**Outward shift of the neighbours, defect formation energy, maximum gap near the Fermi level and maximum shift of a host atom of point defects in crystals that contain tellurium**

Using the unnamed code with r2SCAN, we computed the outward shift of the neighbours, defect formation energy, maximum gap near the Fermi level and maximum shift of a host atom of 15 point defects in crystals that contain tellurium. The table summarizes the results.

```
crystal,crystal structure,defect,mean outward shift of neighbours (Å),defect formation energy (eV),max. gap near the Fermi level (eV),max. shift of a host atom (Å)
YSiTe3,–,"Y vacancy, sheet, cell of 39 atoms",0.0,7.0,1.11,0.1
Mg2Cd3Te3Se2,Cm,"Mg vacancy (next to 3 Se and 1 Te), cell of 29 atoms",-0.1,4.7,1.78,0.2
MgZnCd2TeS3,Pm,"S vacancy (next to 1 Cd, 2 Mg and 1 Zn), cell of 31 atoms",-0.3,3.8,1.99,0.7
MgZn2Te3,Cm,"Te vacancy (site 1 of 6), cell of 35 atoms",0.0,3.5,1.84,1.3
MgPbTeSe,R3m,"Te-on-Mg antisite, cell of 28 atoms",0.2,3.4,0.76,0.7
MgZnTe2,R3m,"Te-on-Zn antisite (site 2 of 2), cell of 32 atoms",0.3,2.7,0.72,0.4
Pb7TeSe5S,R3m,"Pb vacancy (site 5 of 7), cell of 41 atoms",0.1,2.4,0.85,0.1
In4Te5S,Cm,"Te vacancy (site 2 of 3), cell of 29 atoms",0.1,1.8,0.81,1.6
ZnHg2Te3,Cm,"Hg vacancy (site 4 of 4), cell of 23 atoms",-0.2,1.5,0.49,0.3
Pt2TeSe3,–,"Pt-on-Te antisite, sheet, cell of 24 atoms",-0.2,1.3,0.62,0.5
Bi2Sb4Te9,–,"Sb-on-Te antisite (site 3 of 9), sheet, cell of 30 atoms",-0.1,1.2,0.76,0.1
Cd6TeSe5,P3m1,"Te-on-Se antisite (site 5 of 5), cell of 36 atoms",0.1,0.4,0.58,0.1
ZnCdTeSe,Cm,"Zn-on-Cd antisite (site 2 of 3), cell of 24 atoms",-0.1,0.0,0.61,0.2
ZnCd5Te5S,P3m1,"S-on-Te antisite (site 2 of 5), cell of 36 atoms",-0.2,-0.1,0.63,0.2
Cd5Hg2Te6Se,Imm2,"Cd-on-Hg antisite, cell of 28 atoms",0.0,-0.8,0.65,0.0
```

The highest defect formation energy in the table belongs to the Y vacancy in YSiTe3 (7.0 eV), the lowest to the Cd-on-Hg antisite in Cd5Hg2Te6Se (−0.8 eV). Broadly, a higher defect formation energy goes with a larger maximum gap near the Fermi level in this set. Compare the Hg vacancy in ZnHg2Te3 and the Cd-on-Hg antisite in Cd5Hg2Te6Se: the Hg vacancy in ZnHg2Te3 has the higher defect formation energy, 1.5 eV against −0.8 eV, yet its maximum gap near the Fermi level of 0.49 eV is smaller than the 0.65 eV found for the Cd-on-Hg antisite in Cd5Hg2Te6Se. Energies of the defects, all neutral, refer to exchange of atoms with the pure elements.